# Table of minimum direct gap and effective electron mass for crystals that contain tin

For 14 crystals that contain tin, we calculated the minimum direct gap and effective electron mass with WC, using GPAW 26.7.0, and collect the results in the following table. All structures were taken from an earlier relaxation with PBEsol. Unlike the other columns, the mean atomic mass does not come from the calculations but simply from the formula.

| crystal | minimum direct gap (eV) | mean atomic mass (u) | electron mass (mₑ) |
|---|---|---|---|
| Ti3SnSe8 (P-4) | 1.0 | 74.5 | 1.0 |
| WSnO5 (Pmc2_1) | 1.5 | 54.6 | 1.2 |
| Si2Ge3SnN8 (Pm) | 2.2 | 36.1 | 0.3 |
| TiSnPb2O6 (P4mm) | 2.1 | 67.7 | 0.8 |
| CaSnPbCl6 (P312) | 2.9 | 64.3 | 0.8 |
| SnC3O8 (C2) | 2.9 | 23.6 | 0.7 |
| Li4Ti2SiSnO10 (P-4m2) | 3.4 | 23.9 | 2.2 |
| Sr2TiSnO6 (I4/m) | 3.1 | 43.8 | 0.6 |
| Si3SnSe8 (P-4) | 1.6 | 69.6 | 0.4 |
| ZnSnPbCl6 (P312) | 1.6 | 67.1 | 0.3 |
| Hf3SnSe8 (P-4) | 1.5 | 107.2 | 0.6 |
| Si7SnC8 (P3m1) | 2.4 | 25.7 | 0.4 |
| Si3SnO8 (C2) | 3.6 | 27.6 | 0.8 |
| GeSnO4 (P6_3) | 2.6 | 42.6 | 0.5 |

At the two ends of the range in minimum direct gap are Si3SnO8, with 3.6 eV, and Ti3SnSe8, with 1.0 eV. In most cases, a higher mean atomic mass goes together with a smaller minimum direct gap. A comparison of Sr2TiSnO6 with Si7SnC8 runs against this tendency: Sr2TiSnO6 has a higher mean atomic mass (43.8 u against 25.7 u), and yet its minimum direct gap, 3.1 eV, is larger than the 2.4 eV of Si7SnC8. The mean minimum direct gap is 1.4 eV for the 3 crystals that contain selenium and 2.6 eV for all other entries.